We calculated the band gap and effective electron mass of 12 crystals of four elements with r2SCAN, using the unnamed code. The values are collected below.

| crystal | band gap (eV) | electron mass (mₑ) |
|---|---|---|
| Sr2ZrSnO6 (P4/mbm) | 3.69 | 0.38 |
| Li2La2Si3O10 (I4/mmm) | 3.23 | 1.20 |
| LaY2H6F3 (R-3m) | 2.25 | 0.36 |
| SrAgBiSe3 (P2_1/m) | 1.16 | 0.28 |
| AlGaIn4P6 (P3m1) | 1.08 | 0.14 |
| SiGeSnN4 (P2_1/m) | 2.25 | 0.29 |
| Mg4ZrHfO8 (C2/m) | 4.58 | 1.20 |
| Sr2HfSnO6 (P4/mmm) | 3.48 | 0.33 |
| YSc2In3N6 (I4mm) | 1.00 | 0.35 |
| ZnSiPbSe4 (I-4) | 1.30 | 0.55 |
| Ba2TaBiO6 (Fm-3m) | 3.01 | 0.77 |
| Cd5Te2Se2S (R3m) | 0.52 | 0.09 |

The effective electron mass and the band gap tend to rise together: where the effective electron mass is larger, the band gap is usually larger. Compare ZnSiPbSe4 and Sr2HfSnO6: the effective electron mass of ZnSiPbSe4 is larger (0.55 mₑ against 0.33 mₑ), while its band gap of 1.30 eV is smaller than the 3.48 eV of Sr2HfSnO6. The same happens for Li2La2Si3O10 compared with Sr2ZrSnO6. With 1.20 mₑ against 0.38 mₑ, Li2La2Si3O10 has the larger effective electron mass of the two, while its band gap (3.23 eV) is smaller than that of Sr2ZrSnO6 (3.69 eV). Across the table the band gap ranges from 0.52 eV for Cd5Te2Se2S to 4.58 eV for Mg4ZrHfO8. Crystals that contain oxygen (5 of them) average 3.60 eV in band gap, compared with 1.37 eV for the remaining entries.